## Crystals with the rock-salt structure: effective electron mass and band gap

The table below lists effective electron mass and band gap for 6 crystals with the rock-salt structure, calculated with LDA in Elk. The structures used here come from earlier relaxations with PBEsol. The mean atomic mass is fixed by the formula and is not an output of the calculations.

| crystal | electron mass (mₑ) | band gap (eV) | mean atomic mass (u) |
|---|---|---|---|
| LiF | 0.9 | 8.952 | 12.97 |
| LiCl | 0.5 | 6.211 | 21.20 |
| NaH | 0.5 | 3.446 | 12.00 |
| NaI | 0.3 | 3.432 | 74.95 |
| CaS | 0.4 | 2.081 | 36.07 |
| AgCl | 0.2 | 0.614 | 71.66 |

LiF has the largest band gap here, at 8.952 eV, and AgCl the smallest, at 0.614 eV. Broadly, a larger effective electron mass comes with a larger band gap in this table, although the pattern is not strict. The tendency does not hold for CaS and NaI. Although CaS has the larger effective electron mass, 0.4 mₑ compared with 0.3 mₑ, its band gap of 2.081 eV is smaller than the 3.432 eV of NaI.